Listed below are 7 crystals that contain silicon and their density and volume per atom, each computed in the unnamed plane-wave code with rVV10.

```
crystal	structure	density (g/cm³)	volume per atom (Å³)
SiPS3	Pc	2.218	23.25
Si2GeC2	R3m	3.713	13.67
SiGeO4	I4_1/a	4.016	11.35
SiPbP2	R3m	4.618	26.72
Nb2Si4C5	R-3m	4.655	11.62
TaSi3Ge2C2	P3m1	5.745	15.70
Si3SnPbC3	P3m1	5.924	15.63
```

Of the crystals listed, SiPbP2 has the largest volume per atom, 26.72 Å³, and SiGeO4 has the smallest volume per atom, 11.35 Å³. The volumes per atom and densities in the table show no consistent connection. The density follows from the mean atomic mass and the volume per atom: the former, in u, is divided by the latter, in Å³, and the result is multiplied by 1.6605 to give g/cm³. A mean volume per atom of 14.15 Å³ is obtained for the 4 crystals that contain carbon, compared with 20.44 Å³ for the others.